### Calculated minimum direct gap and minimum optical phonon frequency for crystals of space group R-3

We ran r2SCAN calculations in the unnamed code for 13 crystals of space group R-3, and the table gives their minimum direct gap and minimum optical phonon frequency.

| crystal | minimum direct gap (eV) | min. optical phonon at Γ (cm⁻¹) |
|---|---|---|
| ScAlO3 | 5.12 | 237.41 |
| CaGeO3 | 5.10 | 191.46 |
| La2MgGeO6 | 5.00 | 42.47 |
| La2ScInO6 | 4.95 | -58.80 |
| Lu2CdSiO6 | 4.34 | 109.79 |
| La2MgTiO6 | 3.77 | -28.23 |
| CdTiO3 | 3.61 | 114.61 |
| CdSiO3 | 3.25 | 123.04 |
| WTeO6 | 2.89 | 181.99 |
| TaNbAg2O6 | 1.98 | -128.05 |
| TeSeO6 | 1.64 | 233.13 |
| Ga2S3 | 1.16 | 75.94 |
| CdPbO3 | 0.31 | 90.16 |

We see no clear relation between the minimum direct gap and the minimum optical phonon frequency here. For the 3 crystals that contain lanthanum, the mean minimum optical phonon frequency is -14.85 cm⁻¹. For all other crystals it is 122.95 cm⁻¹. The highest minimum optical phonon frequency in the table belongs to ScAlO3, at 237.41 cm⁻¹. At the other end is TaNbAg2O6, with -128.05 cm⁻¹. We record imaginary phonon frequencies as negative numbers in the table. A structure with any of these is not stable in this form. Whether all of these crystals can be made is not something these calculations tell us, and some are known only on paper.